# Calculated effective electron mass and minimum direct gap of crystals of space group P3m1

Calculations with LDA in PySCF 2.15.1 yield the effective electron mass and minimum direct gap of 10 crystals of space group P3m1, which the table collects. The crystal structures had been relaxed beforehand with PBEsol. The mean atomic mass is not a result of the calculations but follows directly from the formula.

```json
[
  {"crystal": "Al2InSb3", "mean atomic mass (u)": 89, "electron mass (mₑ)": 0.15, "minimum direct gap (eV)": 0.499},
  {"crystal": "AlGaIn2N4", "mean atomic mass (u)": 48, "electron mass (mₑ)": 0.10, "minimum direct gap (eV)": 0.516},
  {"crystal": "Al2InAs3", "mean atomic mass (u)": 66, "electron mass (mₑ)": 0.06, "minimum direct gap (eV)": 0.686},
  {"crystal": "B3Sb2P", "mean atomic mass (u)": 51, "electron mass (mₑ)": 0.34, "minimum direct gap (eV)": 1.069},
  {"crystal": "AlBP2", "mean atomic mass (u)": 25, "electron mass (mₑ)": 0.28, "minimum direct gap (eV)": 1.239},
  {"crystal": "Al2InAsP2", "mean atomic mass (u)": 51, "electron mass (mₑ)": 0.34, "minimum direct gap (eV)": 1.483},
  {"crystal": "Al3AsP2", "mean atomic mass (u)": 36, "electron mass (mₑ)": 0.32, "minimum direct gap (eV)": 2.295},
  {"crystal": "Sc2AlGaN4", "mean atomic mass (u)": 30, "electron mass (mₑ)": 0.30, "minimum direct gap (eV)": 2.804},
  {"crystal": "La2LuYO6", "mean atomic mass (u)": 64, "electron mass (mₑ)": 1.30, "minimum direct gap (eV)": 3.548},
  {"crystal": "LaScO3", "mean atomic mass (u)": 46, "electron mass (mₑ)": 0.95, "minimum direct gap (eV)": 3.681}
]
```

Of the crystals in the table, La2LuYO6 has the largest effective electron mass, 1.30 mₑ, and Al2InAs3 the smallest effective electron mass, 0.06 mₑ. As a tendency, the effective electron mass is larger in those crystals whose minimum direct gap is larger. Compare Sc2AlGaN4 and B3Sb2P: the first has the larger minimum direct gap, 2.804 eV against 1.069 eV, but its effective electron mass is smaller, 0.30 mₑ against 0.34 mₑ. Taking the 7 crystals that contain aluminium as a group, their mean effective electron mass is 0.22 mₑ, against 0.86 mₑ for all others.